This table covers 10 point defects in crystals that contain boron. The change in volume per atom and maximum gap near the Fermi level shown for each were calculated with r2SCAN, with VASP 6.6.1 as the code.

```
crystal    crystal structure                      defect  change in volume (%)  max. gap near the Fermi level (eV)
BAs              zinc blende  Ga-doped, cell of 32 atoms                 3.630                                 1.3
AlBP2                   P3m1  Ge-doped, cell of 36 atoms                 3.132                                 0.2
Al3BAs2P2               P3m1  Zn-doped, cell of 32 atoms                 2.463                                 0.6
BaTiB2O6                 R-3  Zr-doped, cell of 40 atoms                 2.227                                 3.1
B6AsP5                    Cm                      20% Si                 1.458                                 0.6
BN                  wurtzite   C-doped, cell of 36 atoms                 0.843                                 5.2
B6O                     R-3m                     12.5% N                 0.224                                 1.0
BP               zinc blende   S-doped, cell of 54 atoms                -0.102                                 1.4
B6As                    R-3m   C-doped, cell of 28 atoms                -0.701                                 2.7
Al4BSbAs4                 Cm                      25% Zn                -1.427                                 0.3
```

In this table there is no clear relation between the maximum gap near the Fermi level and the change in volume per atom. Of all the crystals listed, Ga-doped BAs has the largest change in volume per atom at 3.630 %, while Al4BSbAs4 with 25% Zn has the smallest at -1.427 %.